## Crystals that contain magnesium: band gaps

For 18 crystals that contain magnesium I have put together the band gaps below. None of these numbers are measured. They come from LAK calculations run in VASP. The structures were not relaxed with the same method. That step had been done with PBE beforehand. Only the mean atomic mass is not a calculated value here. It is taken from the formula of each crystal.

| crystal | band gap (eV) | mean atomic mass (u) |
|---|---|---|
| Mg2HfSiO6 (R3) | 5.65 | 35.1 |
| MgSiN2 (Pna2_1) | 4.99 | 20.1 |
| MgGeN2 (Pna2_1) | 3.50 | 31.2 |
| Mg3SiO5 (R3m) | 3.07 | 20.1 |
| MgTiO3 (I4/mcm) | 2.76 | 24.0 |
| MgNb2O6 (P4_2/mnm) | 2.61 | 34.0 |
| MgSe (rock salt) | 2.59 | 51.6 |
| MgGeP2 (I-42d) | 2.10 | 39.7 |
| Mg2Zn3Cd2Te7 (R3m) | 1.48 | 97.3 |
| MgPb4Se4S (I4mm) | 1.29 | 120.1 |
| MgAuSn (half-Heusler) | 0.00 | 113.3 |
| YMgInAu (F-43m) | 0.00 | 106.3 |
| CaMg4Hf (P-6m2) | 0.00 | 52.6 |
| Li2MgSn (Heusler) | 0.00 | 39.2 |
| MgNi3C (Pm-3m) | 0.00 | 42.5 |
| MgAg2 (C2/c) | 0.00 | 80.0 |
| MgHgPtSi (P6_3mc) | 0.00 | 112.0 |
| YMgCdAu (F-43m) | 0.00 | 105.6 |

There is a tendency for a larger band gap to go with a lower mean atomic mass. It is a tendency, not a strict rule. Compare Mg2Zn3Cd2Te7 with Li2MgSn: the band gap is 1.48 eV for Mg2Zn3Cd2Te7 and 0.00 eV for Li2MgSn, so Mg2Zn3Cd2Te7 has the larger band gap. Even so, its mean atomic mass of 97.3 u is higher than the 39.2 u of Li2MgSn. Likewise, MgPb4Se4S has a larger band gap than CaMg4Hf (1.29 eV and 0.00 eV), but the mean atomic mass of MgPb4Se4S is higher than that of CaMg4Hf, with 120.1 u against 52.6 u. Among the 4 crystals that contain oxygen, the band gap averages 3.52 eV, while the other crystals average 1.14 eV.

One caution: a calculation of this kind does not show that a crystal can be made. Some of the ones here exist only on paper.